Crystals that contain copper: calculated Fermi velocities

The Fermi velocities shown here for 11 crystals that contain copper were not measured but calculated, with LDA as implemented in Elk. The calculations used structures that had previously been relaxed with PBEsol. The mean atomic mass required no calculation of the crystal and was obtained from the formula alone.

```
crystal   structure  mean Fermi velocity (×10⁵ m/s)  mean atomic mass (u)
Cu2Pt     CdI2 type                             8.5                107.39
TaCu      CsCl type                             3.9                122.25
CuAgPtSn      F-43m                             9.7                121.30
Cu3Ir        I4/mmm                             2.4                 95.71
Al2NiCu      P4/mmm                             9.5                 44.05
Al2NiCu     Heusler                            10.4                 44.05
YInCu2      Heusler                             6.6                 82.70
GaCdCu         Pmmm                            10.4                 81.89
NiCu3        I4/mmm                             5.7                 62.33
CoCuBC         Amm2                             2.7                 36.33
TiAl2Cu      P4/mmm                             4.6                 41.34
```

A similar mean atomic mass did not imply a similar Fermi velocity: TaCu and CuAgPtSn, with 122.25 u and 121.30 u, had a Fermi velocity of 3.9 ×10⁵ m/s and 9.7 ×10⁵ m/s respectively. Ordering the crystals by mean atomic mass did not bring their Fermi velocity into any evident pattern.